Calculations with SevenNet-l3i5 in SevenNet gave the formation energy, shear modulus, transverse speed of sound and mean nearest-neighbour distance shown below for 8 crystals that contain copper.

```
crystal               formation energy (eV/atom)  shear modulus (GPa)  transverse speed of sound (km/s)  mean nearest-neighbour distance (Å)
CdCu2SiSe2S2 (Fmm2)                        -0.45                   22                              2.13                                2.297
Al2Ni2Cu3Ag (Pmm2)                         -0.21                   37                              2.20                                2.544
CuAgGeS3 (Cm)                              -0.27                   18                              2.02                                2.303
AlCu2B2 (Cmmm)                              0.10                   28                              2.23                                2.009
ZnCuS2 (P3m1)                              -0.44                   19                              2.13                                2.297
Al4Co2NiCuRu4 (C2/m)                       -0.35                   64                              2.79                                2.523
ZnGa2In2CuO8 (Pm)                          -1.47                   45                              2.70                                2.002
ZrAlCu2 (Heusler)                          -0.37                   28                              2.05                                2.704
```

Al4Co2NiCuRu4 has the highest shear modulus in the table, 64 GPa, and CuAgGeS3 the lowest, 18 GPa. Most crystals with a higher transverse speed of sound also show a higher shear modulus. One exception is CdCu2SiSe2S2 against ZrAlCu2: CdCu2SiSe2S2 has the higher transverse speed of sound (2.13 km/s against 2.05 km/s), yet its shear modulus is lower (22 GPa against 28 GPa). Mean shear modulus: 20 GPa for the 3 crystals that contain sulfur, 40 GPa for the rest.

Calculations of this kind say nothing about whether each crystal can be made, and some of these crystals exist only on paper.